A table of work function and density of states near the Fermi level for films with (110) faces

I ran PBE calculations in SIESTA for 8 films with (110) faces, and the table below gives the work function and density of states near the Fermi level that came out of them. Before these calculations, the structures were relaxed with PBEsol.

| crystal | crystal structure | film | work function (eV) | DOS within 0.2 eV of the Fermi level (states/eV per atom) |
|---|---|---|---|---|
| Al2CuRu(110) | Cmme | 6.4 Å | 4.5 | 0.502 |
| NiSi2(110) | fluorite | 7.6 Å | 4.5 | 0.267 |
| ReTe2(110) | Pa-3 | 9.2 Å | 4.5 | 0.687 |
| FeCo(110) | CsCl type | 15.8 Å | 4.6 | 0.593 |
| ZrRu(110) | CsCl type | 13.7 Å | 3.7 | 0.609 |
| LaAu(110) | CsCl type | 21.0 Å | 2.1 | 0.911 |
| YNbPd(110) | I4mm | 9.1 Å | 2.7 | 1.070 |
| Ni2SiGe(110) | Pmm2 | 9.0 Å | 4.5 | 0.271 |

The work function tends to move opposite to the density of states near the Fermi level, in the sense that crystals whose density of states near the Fermi level is higher mostly have a smaller work function. Not every pair fits, though. FeCo(110) has a density of states near the Fermi level of 0.593 states/eV per atom and NiSi2(110) one of 0.267 states/eV per atom, so FeCo(110) is the one with the higher density of states near the Fermi level, and still its work function of 4.6 eV is larger than the 4.5 eV of NiSi2(110). The highest density of states near the Fermi level belongs to YNbPd(110) and the lowest density of states near the Fermi level belongs to NiSi2(110), with values of 1.070 states/eV per atom and 0.267 states/eV per atom.